**Calculated longitudinal speed of sound, Poisson's ratio, mean nearest-neighbour distance and transverse speed of sound of crystals that contain selenium**

Each row of the table is one of 15 crystals that contain selenium. The longitudinal speed of sound, Poisson's ratio, mean nearest-neighbour distance and transverse speed of sound are given for each. The calculations used PET-MAD-S 1.6 and were run in UPET.

```
crystal	structure	longitudinal speed of sound (km/s)	Poisson's ratio	mean nearest-neighbour distance (Å)	transverse speed of sound (km/s)
GaInSe2	R3m	3.0	0.26	2.79	1.68
Mg3Se2S	Cmc2_1	5.1	0.34	2.50	2.48
ZrSnSe4	Imma	3.5	0.26	2.70	1.99
Mg2Hg2TeSe3	Cm	3.3	0.35	2.64	1.61
Zn2Cd2TeSe2S	P3m1	3.8	0.33	2.51	1.94
ZnCdSe2	Pmc2_1	3.9	0.33	2.51	1.97
MgZn2Te2Se	P3m1	3.9	0.29	2.61	2.11
In4Se3S3	R32	4.3	0.36	2.63	1.99
Hg2SeS	P6_3mc	3.0	0.38	2.60	1.33
MgCu2GeSe4	I-42m	4.2	0.33	2.43	2.12
Pb6Te3Se2S	C2/m	3.0	0.29	3.12	1.66
TiZnCu2Se4	I-42m	4.2	0.38	2.42	1.86
Bi4Se3SI4	Pm	1.8	0.29	2.87	0.98
Mg2GaAgSe2S2	Pmn2_1	4.5	0.35	2.39	2.18
Zn4Te2SeS	Cm	4.2	0.29	2.45	2.25
```

Which crystal has the largest mean nearest-neighbour distance? It is Pb6Te3Se2S, at 3.12 Å. The smallest belongs to Mg2GaAgSe2S2, at 2.39 Å. Now compare longitudinal speed of sound and mean nearest-neighbour distance. Crystals with a higher longitudinal speed of sound mostly have a smaller mean nearest-neighbour distance. This is a tendency, not a strict rule. The trend does not hold for every pair. Compare In4Se3S3 with Zn2Cd2TeSe2S. The longitudinal speed of sound of In4Se3S3 is 4.3 km/s, that of Zn2Cd2TeSe2S is 3.8 km/s. But the mean nearest-neighbour distance of In4Se3S3 is larger, at 2.63 Å against 2.51 Å.

These results say nothing about whether each crystal can be made. A few of them are known only on paper.